### Films with (110) faces: calculated minimum direct gap, electron affinity and ionisation energy

For 8 films with (110) faces, the minimum direct gap, electron affinity and ionisation energy listed in the table are results of calculations carried out with VASP at the r2SCAN level. The geometries entering these calculations stem from an earlier relaxation with PBE.

| crystal | crystal structure | film | minimum direct gap (eV) | electron affinity (eV) | ionisation energy (eV) |
|---|---|---|---|---|---|
| AgInTe2(110) | I-42d | 7.0 Å | 1.6 | 4.129 | 5.47 |
| InBi(110) | zinc blende | 9.7 Å | 0.3 | 3.983 | 4.31 |
| MgSiN2(110) | I-42d | 9.8 Å | 3.2 | 2.471 | 5.53 |
| FeN(110) | zinc blende | 6.0 Å | 0.3 | 5.050 | 5.28 |
| RbNaTiF6(110) | F-43m | 12.0 Å | 4.8 | 3.984 | 8.81 |
| MgO(110) | rock salt | 7.5 Å | 2.4 | 2.406 | 4.82 |
| AlSb(110) | zinc blende | 15.4 Å | 1.5 | 4.236 | 5.07 |
| BaCl2(110) | fluorite | 15.5 Å | 5.5 | 0.952 | 6.48 |

The data suggest that the electron affinity is generally smaller in crystals whose minimum direct gap is larger. One pair that goes against it is AgInTe2(110) and InBi(110). Although AgInTe2(110) has the larger minimum direct gap, 1.6 eV compared with 0.3 eV, its electron affinity of 4.129 eV is larger than the 3.983 eV of InBi(110). Of the crystals in the table, FeN(110) has the largest electron affinity, at 5.050 eV, while BaCl2(110) has the smallest, at 0.952 eV.